r2SCAN+SOC calculations in VASP 6.6.1 supplied the density of states near the Fermi level and net spin moment per atom of the 19 crystals of two elements in the following table. Before these calculations, all structures were relaxed with r2SCAN. Unlike the other quantities, the mean atomic mass requires no calculation beyond the formula.

```
crystal,structure,mean atomic mass (u),DOS within 0.2 eV of the Fermi level (states/eV per atom),net moment per atom (μB)
CrB2,P6/mmm,25,0.39,0.674
VO2,P4_2/mnm,28,0.46,0.333
VO,P-62m,33,0.77,0.513
Mn2C,I4/mcm,41,0.57,1.696
MnAl,CsCl type,41,0.51,1.598
CoSi,CsCl type,44,0.52,0.458
MnCo,CsCl type,57,0.77,2.037
FeNi,P4/mmm,57,0.64,1.769
FeCo,CsCl type,57,0.37,2.405
Fe3As,Pm-3n,61,0.58,1.987
Fe3As,Cu3Au type,61,0.39,2.141
CoCu,CsCl type,61,0.90,0.879
InNi3,P6_3/mmc,73,0.84,0.206
InFe,P6/mmm,85,0.56,1.205
FeSn,P6/mmm,87,0.48,1.198
CrRh3,Cu3Au type,90,0.99,0.426
Fe3Pt,Cu3Au type,91,0.96,2.327
FePd3,Cu3Au type,94,0.64,1.099
CoW,CsCl type,121,0.69,1.155
```

As far as this table goes, the net spin moment per atom does not follow the density of states near the Fermi level in any clear way. No crystal in the table exceeds FeCo in net spin moment per atom (2.405 μB), and none falls below InNi3 (0.206 μB).